# Table of calculated Young's modulus, Poisson's ratio and bulk modulus for crystals of three elements

For 15 crystals of three elements, the Young's modulus, Poisson's ratio and bulk modulus were calculated with PBEsol using the unnamed plane-wave code. The results are collected in the following table.

| crystal | Young's modulus (GPa) | Poisson's ratio | bulk modulus (GPa) |
|---|---|---|---|
| VSiGe (I4mm) | 303.56 | 0.19 | 164.3 |
| HfTi2C3 (I4/mmm) | 447.67 | 0.21 | 254.5 |
| Zr4Si3Ge5 (Cm) | 215.06 | 0.21 | 125.4 |
| Ca4P2O (I4/mmm) | 113.86 | 0.21 | 66.5 |
| Ta2AsP (P-6m2) | 312.14 | 0.24 | 201.1 |
| Ga3InP4 (Cm) | 113.51 | 0.26 | 78.6 |
| HfMoSi (Ima2) | 276.28 | 0.26 | 194.2 |
| SiGe6O8 (F-43m) | 57.30 | 0.27 | 40.9 |
| Ba2SnAs2 (Cmc2_1) | 48.09 | 0.28 | 36.2 |
| K4CdAs2 (R-3m) | 20.11 | 0.29 | 15.8 |
| Lu2BiN (P4/nmm) | 68.05 | 0.36 | 81.9 |
| Sc4GaPt3 (R-3m) | 105.92 | 0.37 | 131.7 |
| AuSnSb (P2_13) | 64.88 | 0.37 | 82.7 |
| AgSbS (Pnma) | 35.74 | 0.38 | 50.9 |
| LaTeF (P6_3mc) | 30.23 | 0.41 | 54.3 |

In general, the Poisson's ratio is lower where the Young's modulus is higher, with some exceptions. One departure from the trend concerns Sc4GaPt3 and Ba2SnAs2. With a Young's modulus of 105.92 GPa, Sc4GaPt3 lies above Ba2SnAs2 at 48.09 GPa, but its Poisson's ratio, 0.37, is higher than that of Ba2SnAs2, 0.28. The highest Poisson's ratio in the table belongs to LaTeF (0.41), the lowest to VSiGe (0.19).